This report covers 13 crystals that contain potassium. For each of them I calculated the density and mean nearest-neighbour distance with PET-MAD-S 1.6 in UPET 0.3.1, and the table gives the values.

```
crystal,density (g/cm³),mean nearest-neighbour distance (Å)
K4Br2O (I4/mmm),2.506,2.79
KMgP (P4/nmm),2.092,2.89
K2WO4 (C2/m),4.245,2.04
K2SnBr6 (P4/mnc),3.783,2.81
KNaAlIn (F-43m),3.244,3.24
KSrN (P4_2/mmc),2.988,2.61
KGaSe2 (I-42d),3.836,2.63
KZnF3 (cubic perovskite),4.058,2.19
K2PdF4 (I4/mmm),3.621,2.23
KMgBi (P4/nmm),4.504,3.22
K2CuBiBr6 (Fm-3m),4.238,2.89
KCdCO3F (P-6m2),3.924,1.76
K2GeBr6 (P4/mnc),3.761,2.71
```

I see no clear relation between mean nearest-neighbour distance and density in this table. I find the highest density for KMgBi, at 4.504 g/cm³, and the lowest density for KMgP, at 2.092 g/cm³.